## Computed minimum direct gaps of crystals that contain selenium

We calculated the minimum direct gaps of 15 crystals that contain selenium with PBE. The runs were done in SIESTA. The table below collects the results. We used structures relaxed previously with PBE+D3(BJ). We list the mean atomic mass for reference. It derives from the formula, not from the calculations.

<table>
<tr><th>crystal</th><th>mean atomic mass (u)</th><th>minimum direct gap (eV)</th></tr>
<tr><td>WSeS (P3m1)</td><td>98</td><td>1.1</td></tr>
<tr><td>W2Mo2Se5S3 (P3m1)</td><td>88</td><td>1.0</td></tr>
<tr><td>W2Se3S (P-6m2)</td><td>106</td><td>1.1</td></tr>
<tr><td>HfPt2Se6 (C2/m)</td><td>116</td><td>0.7</td></tr>
<tr><td>WSeS (P-6m2)</td><td>98</td><td>1.6</td></tr>
<tr><td>ZrHfSe4 (P2_1/m)</td><td>98</td><td>0.4</td></tr>
<tr><td>W4Se3S5 (Cm)</td><td>94</td><td>1.4</td></tr>
<tr><td>Hf3Se2S4 (Cm)</td><td>91</td><td>0.9</td></tr>
<tr><td>MgIn2Se4 (R-3m)</td><td>81</td><td>0.4</td></tr>
<tr><td>W2Mo2SeS7 (Cm)</td><td>72</td><td>1.4</td></tr>
<tr><td>WSeS (P-3m1)</td><td>98</td><td>1.8</td></tr>
<tr><td>Mo2Se3S (P-6m2)</td><td>77</td><td>1.0</td></tr>
<tr><td>GaSb3Te2Se3S (Cm)</td><td>96</td><td>0.5</td></tr>
<tr><td>MgPbSeS (P-6m2)</td><td>86</td><td>1.6</td></tr>
<tr><td>BiSe2 (C2/m)</td><td>122</td><td>0.7</td></tr>
</table>

We separate the 11 crystals that contain sulfur from the rest. Their mean minimum direct gap is 1.2 eV, against 0.6 eV for the others. The table gives no clear link between the minimum direct gap and the mean atomic mass.